## Minimum direct gap, effective hole mass and effective electron mass across crystals that contain chlorine

For 17 crystals that contain chlorine, PBEsol calculations in GPAW 26.7.0 yield the minimum direct gap, effective hole mass and effective electron mass shown in the table. The crystal structures come from an earlier relaxation with PBE. We take the mean atomic mass from the formula. It is not a calculation result.

| crystal | mean atomic mass (u) | minimum direct gap (eV) | hole mass (mₑ) | electron mass (mₑ) |
|---|---|---|---|---|
| CsLiPb2Cl6 (P4/mmm) | 77 | 2.07 | 0.223 | 0.3 |
| CsPbI2Cl (Pmmm) | 126 | 2.32 | 0.512 | 0.8 |
| Na2HCl (P4/mbm) | 21 | 3.18 | 1.042 | 0.5 |
| CsMgCl3 (P6_3/mmc) | 53 | 4.95 | 2.275 | 0.4 |
| CsAu3AsCl (P3m1) | 139 | 0.76 | 0.324 | 0.2 |
| CaPb2Cl6 (I4/mmm) | 74 | 2.34 | 2.275 | 0.7 |
| CsAu3SbCl (P3m1) | 147 | 0.84 | 0.317 | 0.2 |
| Li2HCl (P4/mbm) | 13 | 2.88 | 0.702 | 0.5 |
| Sr2IBrCl2 (R3m) | 75 | 4.09 | 1.509 | 0.3 |
| Cs2YAgCl6 (Fm-3m) | 68 | 3.98 | 0.921 | 0.4 |
| Na3BiSbCl9 (P3m1) | 51 | 2.68 | 0.690 | 0.9 |
| Rb3BiSbCl9 (P3m1) | 65 | 2.74 | 1.150 | 1.0 |
| K3BiSbCl9 (P3m1) | 55 | 2.74 | 0.977 | 0.9 |
| Cs2SnPbCl6 (P4/mmm) | 80 | 1.32 | 0.149 | 0.2 |
| CsAu3PCl (P3m1) | 132 | 0.71 | 0.318 | 0.2 |
| Tl3BiSbCl9 (P3m1) | 90 | 2.65 | 0.858 | 0.9 |
| Ba2CaCl6 (I4/mmm) | 59 | 4.55 | 2.011 | 0.4 |

Crystals with a larger minimum direct gap mostly have a larger effective hole mass as well. Cs2YAgCl6 and CaPb2Cl6 go the other way. Cs2YAgCl6 has the larger minimum direct gap, 3.98 eV against 2.34 eV, and still its effective hole mass is smaller, 0.921 mₑ against 2.275 mₑ. The minimum direct gap hardly separates CsPbI2Cl (2.32 eV) from CaPb2Cl6 (2.34 eV), while the effective hole mass does: 0.512 mₑ against 2.275 mₑ. Calculations of this kind do not show whether all of these crystals can be made, and some of them exist only on paper.